The table below gives the surface energy and mean nearest-neighbour distance of 7 films that contain tungsten. All values come from MACE-MPA-0 calculations carried out in MACE.

| crystal | crystal structure | film | surface energy (J/m²) | mean nearest-neighbour distance (Å) |
|---|---|---|---|---|
| WP2(010) | Cmc2_1 | 22.2 Å | 1.20 | 2.27 |
| WMo4(100) | C2/m | 12.9 Å | 3.15 | 2.68 |
| W3Mo(0001) | R-3m | 5.5 Å | 3.69 | 2.61 |
| Hf3WO8(010) | Cmmm | 3.5 Å | 1.32 | 2.03 |
| WMo3N2(100) | Imm2 | 6.3 Å | 2.06 | 2.09 |
| WMoC2(10-10) | P-3m1 | 7.6 Å | 2.79 | 2.16 |
| WMo3(0001) | R-3m | 3.6 Å | 3.09 | 2.47 |

For the mean nearest-neighbour distance, WMo4(100) marks the upper end of the table at 2.68 Å, and Hf3WO8(010) marks the lower end at 2.03 Å. A higher surface energy tends to go with a larger mean nearest-neighbour distance in this table. WMo3N2(100) and WP2(010) depart from the trend. With a surface energy of 2.06 J/m², WMo3N2(100) exceeds WP2(010) (1.20 J/m²), yet the mean nearest-neighbour distance of WMo3N2(100), 2.09 Å, is smaller than that of WP2(010), 2.27 Å.